Using SIESTA 5.4.2 and LDA, the mean nearest-neighbour distance, minimum direct gap and formation energy were calculated for 11 crystals that contain phosphorus. The results are tabulated below.

```
crystal            mean nearest-neighbour distance (Å)  minimum direct gap (eV)  formation energy (eV/atom)
Ga4PN3 (P-6m2)                                    1.96                     0.33                      0.1171
GaInAsP (P3m1)                                    2.42                     0.24                     -0.2579
Ga2In2AsP3 (Pmm2)                                 2.42                     0.71                     -0.2677
Ga3InAsP3 (P3m1)                                  2.39                     0.65                     -0.2987
Ga2InP3 (P3m1)                                    2.37                     0.97                     -0.3014
Ga7As3P4 (R3m)                                    2.37                     1.16                     -0.3605
AlGa3As2P2 (Cm)                                   2.38                     1.28                     -0.4063
MgSiP2 (Pna2_1)                                   2.30                     1.77                     -0.4092
Al4As3P (Amm2)                                    2.41                     1.34                     -0.5196
Al5As3P2 (Cm)                                     2.39                     1.75                     -0.5339
NaCaP (P-62m)                                     2.85                     1.24                     -0.8944
```

The largest minimum direct gap in the table belongs to MgSiP2 (1.77 eV), and the smallest to GaInAsP (0.24 eV). Taken as a whole, the entries with a higher formation energy show a smaller minimum direct gap in most cases. The trend does not hold for MgSiP2 and NaCaP. Although the formation energy of MgSiP2 is higher (-0.4092 eV/atom compared with -0.8944 eV/atom), its minimum direct gap of 1.77 eV is larger than the 1.24 eV of NaCaP.